### Calculated mean nearest-neighbour distance and density of crystals that contain zirconium

For this exercise, the mean nearest-neighbour distance and density of 7 crystals that contain zirconium were calculated with PBEsol, using VASP, and collected in the table below.

```
crystal     structure  mean nearest-neighbour distance (Å)  density (g/cm³)
Zr3HfSi4         Pmmm                               2.7268              6.7
ZrNb3C4          R-3m                               2.2410              7.6
Li4ZrTi3         I4mm                               2.8233              2.9
Zr2Ti3MoN6         Cm                               2.1132              6.8
ZrVAl6         P4/mmm                               2.7506              4.0
YbZrS2F2         P4mm                               2.4203              7.1
ScZrN2           R-3m                               2.2560              5.9
```

When the crystals were compared by mean nearest-neighbour distance and by density, a larger mean nearest-neighbour distance was mostly matched by a lower density. One exception was Zr3HfSi4. Its mean nearest-neighbour distance of 2.7268 Å was larger than the 2.2560 Å of ScZrN2, but its density of 6.7 g/cm³ was higher than the 5.9 g/cm³ of ScZrN2.